## Table of density, volume per atom and density of states near the Fermi level for crystals of three elements

The following table holds the density, volume per atom and density of states near the Fermi level of 18 crystals of three elements. Each value was obtained from an LDA calculation in the unnamed code.

```
crystal,structure,density (g/cm³),volume per atom (Å³),DOS within 0.2 eV of the Fermi level (states/eV per atom)
Cr3Co3Ir2,P-6m2,13.3,11.15,1.0
LuRu3C,Pm-3m,12.2,13.31,0.7
ZrHfC,Pmn2_1,9.8,15.99,0.7
CdNiO2,P3m1,6.7,12.66,0.6
TiAl4Mo,Amm2,4.7,14.77,0.6
Co3Si4Ge,R3,6.4,11.72,0.6
ScTiO3,R-3c,4.5,10.31,0.6
Ru2SbS,Pmm2,9.3,15.93,0.5
TiVO4,Cmmm,4.6,9.74,0.5
TiClO,Pmmn,3.6,15.16,0.5
InAgO2,P3m1,6.9,15.42,0.4
Au2BrCl,R-3m,10.4,20.28,0.4
AgAu2Pt,P-6m2,18.2,15.90,0.3
CdSnTe2,R-3m,7.2,28.03,0.3
ZnNiCu2,P4/mmm,9.5,10.97,0.3
In4SbN3,P-43m,6.9,18.80,0.3
NiPtSi2,Pmc2_1,9.9,13.06,0.2
Ta3Nb2N5,Amm2,12.7,10.45,0.1
```

Sorting the crystals by volume per atom leaves their densities without a recognizable pattern. Density follows directly from two quantities. These are the mean atomic mass and the volume per atom. Their ratio, taken in u per Å³ and multiplied by 1.6605, is the density in g/cm³. ZrHfC and AgAu2Pt have nearly the same volume per atom, 15.99 Å³ and 15.90 Å³. Their densities differ clearly, at 9.8 g/cm³ and 18.2 g/cm³. Of all crystals in the table, CdSnTe2 has the largest volume per atom, at 28.03 Å³. The smallest volume per atom belongs to TiVO4, at 9.74 Å³.

The volumes from LDA usually fall slightly below the measured values. This makes the calculated densities slightly too high.